# Crystals of space group F-43m that contain oxygen: band gaps

I calculated the band gaps of 8 crystals of space group F-43m that contain oxygen with HSE06. The program used was the unnamed code. The results are collected in the table. The atomic positions and cells were relaxed with PBE beforehand. The mean atomic mass depends only on the chemical formula. It is therefore not a calculated property.

| crystal | mean atomic mass (u) | band gap (eV) |
|---|---|---|
| BaHfTiSnO6 | 57.84 | 3.52 |
| SrLaAgTeO6 | 55.80 | 1.43 |
| BaSrHfTiO6 | 54.73 | 3.96 |
| SrLaCuTeO6 | 51.37 | 0.00 |
| HgSO4 | 49.44 | 3.40 |
| KSrLaTeO6 | 48.92 | 4.72 |
| CaSO4 | 22.69 | 6.54 |
| BeSO4 | 17.51 | 7.84 |

Most crystals with a larger band gap show a lower mean atomic mass. This does not have to hold for every pair. The trend does not hold for BaHfTiSnO6 and SrLaCuTeO6. BaHfTiSnO6 has a band gap of 3.52 eV, while SrLaCuTeO6 has 0.00 eV. However, BaHfTiSnO6 has a mean atomic mass of 57.84 u, which is higher than the 51.37 u of SrLaCuTeO6. BaSrHfTiO6 and HgSO4 are another exception. BaSrHfTiO6 has the larger band gap, with 3.96 eV against 3.40 eV. Still, its mean atomic mass of 54.73 u is higher than the 49.44 u of HgSO4. The 3 crystals that contain sulfur have a mean band gap of 5.93 eV. The other crystals have a mean band gap of 2.73 eV. The largest band gap in the table belongs to BeSO4 (7.84 eV). The smallest band gap belongs to SrLaCuTeO6 (0.00 eV).